Band gap, work function and surface energy of films with (11-20) faces

For 20 films with (11-20) faces, band gap, work function and surface energy were calculated with PBE, using Quantum ESPRESSO. The table gives the results.

| crystal | crystal structure | film | band gap (eV) | work function (eV) | surface energy (J/m²) |
|---|---|---|---|---|---|
| VN(11-20) | WC type | 5.5 Å | 0.00 | 4.080 | 3.184 |
| Zr3NbC4(11-20) | R-3m | 6.6 Å | 0.00 | 3.241 | 3.058 |
| Mo2N(11-20) | R-3m | 4.4 Å | 0.00 | 3.980 | 2.635 |
| NiRu(11-20) | R-3m | 7.9 Å | 0.00 | 4.527 | 2.503 |
| RuMo(11-20) | R-3m | 9.7 Å | 0.00 | 4.200 | 2.471 |
| CoRh(11-20) | R-3m | 5.3 Å | 0.00 | 4.484 | 2.223 |
| TiSiN2(11-20) | R-3m | 6.9 Å | 0.00 | 4.096 | 2.181 |
| NbVN2(11-20) | P3m1 | 7.8 Å | 0.00 | 3.877 | 1.352 |
| MgHf(11-20) | WC type | 7.6 Å | 0.00 | 3.498 | 1.310 |
| PdRuSi4(11-20) | R-3m | 6.0 Å | 0.00 | 4.643 | 1.151 |
| YCd2(11-20) | P6/mmm | 9.9 Å | 0.00 | 4.003 | 1.004 |
| LaY(11-20) | R3m | 3.7 Å | 0.00 | 2.746 | 0.986 |
| Al2CuAg(11-20) | R3m | 5.8 Å | 0.00 | 4.256 | 0.961 |
| TiIn(11-20) | WC type | 4.6 Å | 0.00 | 3.902 | 0.952 |
| CrSb(11-20) | NiAs type | 4.0 Å | 0.00 | 5.100 | 0.716 |
| Sr2N(11-20) | R-3m | 5.8 Å | 0.00 | 2.307 | 0.614 |
| AlCuTe2(11-20) | R-3m | 6.0 Å | 0.00 | 4.491 | 0.486 |
| InBBiAs(11-20) | R3m | 6.2 Å | 0.00 | 4.557 | 0.400 |
| Bi(11-20) | R-3m | 13.8 Å | 0.00 | 4.020 | 0.376 |
| MnCrTe2(11-20) | R3m | 4.4 Å | 0.00 | 4.553 | 0.270 |

Across these crystals, work function does not follow surface energy in any clear way.